**Table of density, density of states near the Fermi level and net spin moment per atom for crystals of space group I4/mmm that contain platinum**

Listed here are the density, density of states near the Fermi level and net spin moment per atom of 8 crystals of space group I4/mmm that contain platinum. Each value was computed with PBEsol in the unnamed code.

| crystal | density (g/cm³) | DOS within 0.2 eV of the Fermi level (states/eV per atom) | net moment per atom (μB) |
|---|---|---|---|
| VPt3 | 18.3 | 0.93 | 0.1 |
| Fe2PdPt5 | 17.3 | 1.14 | 1.1 |
| Fe2CoPt5 | 17.2 | 0.81 | 1.2 |
| Fe2NiPt5 | 17.2 | 1.05 | 1.1 |
| MnFe2Pt5 | 16.8 | 0.88 | 1.4 |
| ErPt2Si2 | 12.2 | 1.53 | 0.5 |
| Fe4Pt | 11.5 | 1.08 | 2.2 |
| Al2Ni5Pt | 9.7 | 0.87 | 0.2 |

The net spin moment per atom is largest for Fe4Pt (2.2 μB) and smallest for VPt3 (0.1 μB). No clear link between net spin moment per atom and density appears in these data. The table can be split by whether the crystals contain iron. The 5 that do have a mean net spin moment per atom of 1.4 μB. The others have a mean of 0.3 μB.